For each of the 9 single layers below, the band gap, mean nearest-neighbour distance and effective hole mass were calculated with rVV10, using the unnamed code.

| crystal | band gap (eV) | mean nearest-neighbour distance (Å) | hole mass (mₑ) |
|---|---|---|---|
| SnPb5O6 | 2.228 | 2.30 | 6.3 |
| MoO3 | 1.763 | 1.78 | 1.2 |
| GeS | 1.751 | 2.44 | 0.4 |
| SnS2 | 1.432 | 2.62 | 0.5 |
| Ag2WSe4 | 1.100 | 2.48 | 0.5 |
| Tl2O | 0.961 | 2.58 | 0.2 |
| ScSbTe2Se | 0.896 | 2.89 | 0.2 |
| Bi3SbTe6 | 0.822 | 3.11 | 0.5 |
| ThTe3 | 0.649 | 3.03 | 0.5 |

In terms of mean nearest-neighbour distance, Bi3SbTe6 comes top with 3.11 Å and MoO3 bottom with 1.78 Å. There is a broad tendency for the band gap to fall as the mean nearest-neighbour distance rises, with some exceptions. The tendency does not hold for SnPb5O6 and MoO3. Although SnPb5O6 has a larger mean nearest-neighbour distance (2.30 Å, against 1.78 Å for MoO3), its band gap of 2.228 eV is larger than the 1.763 eV of MoO3. A similar mean nearest-neighbour distance does not guarantee a similar band gap: GeS and Ag2WSe4 have a mean nearest-neighbour distance of 2.44 Å and 2.48 Å, but a band gap of 1.751 eV and 1.100 eV.